We calculated the ionisation energy, electron affinity and surface energy of 9 films with (11-20) faces. The method was PBEsol, and the program was VASP 6.6.1. The results fill the table below.

```
crystal	crystal structure	film	ionisation energy (eV)	electron affinity (eV)	surface energy (J/m²)
BaTaSbO6(11-20)	P312	5.4 Å	6.4	3.832	0.9
GaInN2(11-20)	P3m1	5.0 Å	5.3	4.727	1.5
MgS2(11-20)	R-3m	7.9 Å	5.2	4.064	0.6
InAuTe2(11-20)	P3m1	6.8 Å	5.1	4.470	0.2
ScCuS2(11-20)	P3m1	7.4 Å	5.0	3.639	0.7
In2SbN(11-20)	R3m	3.9 Å	5.0	4.008	0.2
Ga2InSb3(11-20)	P3m1	4.4 Å	4.8	3.858	0.4
Li4CuAuSb2(11-20)	R3m	4.5 Å	3.1	2.979	0.5
Cs2O(11-20)	R-3m	6.2 Å	2.4	1.553	0.2
```

The ionisation energy ranges from 2.4 eV for Cs2O(11-20) up to 6.4 eV for BaTaSbO6(11-20). In most cases, the crystal with the higher ionisation energy also has the larger electron affinity. The tendency does not hold for BaTaSbO6(11-20) and InAuTe2(11-20). With 6.4 eV against 5.1 eV, BaTaSbO6(11-20) has the higher ionisation energy, but with 3.832 eV against 4.470 eV, its electron affinity is smaller.